This table contains 6 films that contain hafnium and their ionisation energy and band gap, each calculated with WC in SIESTA. Structural relaxation preceded these calculations and was carried out with PBEsol.

| crystal | crystal structure | film | ionisation energy (eV) | band gap (eV) |
|---|---|---|---|---|
| HfGeO4(001) | P2/c | 4.9 Å | 5.51 | 2.594 |
| HfTiO4(100) | C2/m | 15.2 Å | 5.75 | 2.171 |
| ZrHfO4(001) | P2_1 | 15.6 Å | 4.25 | 3.402 |
| BaLa2HfO6(001) | P2_1/c | 17.4 Å | 3.80 | 3.370 |
| SrHf2PbO6(100) | I-42m | 5.7 Å | 4.87 | 3.812 |
| HfO2(100) | Pca2_1 | 10.4 Å | 7.06 | 4.063 |

At 4.063 eV, the band gap of HfO2(100) is the largest in the set. That of HfTiO4(100), 2.171 eV, is the smallest. Within this set, the band gap does not follow the ionisation energy in any clear way.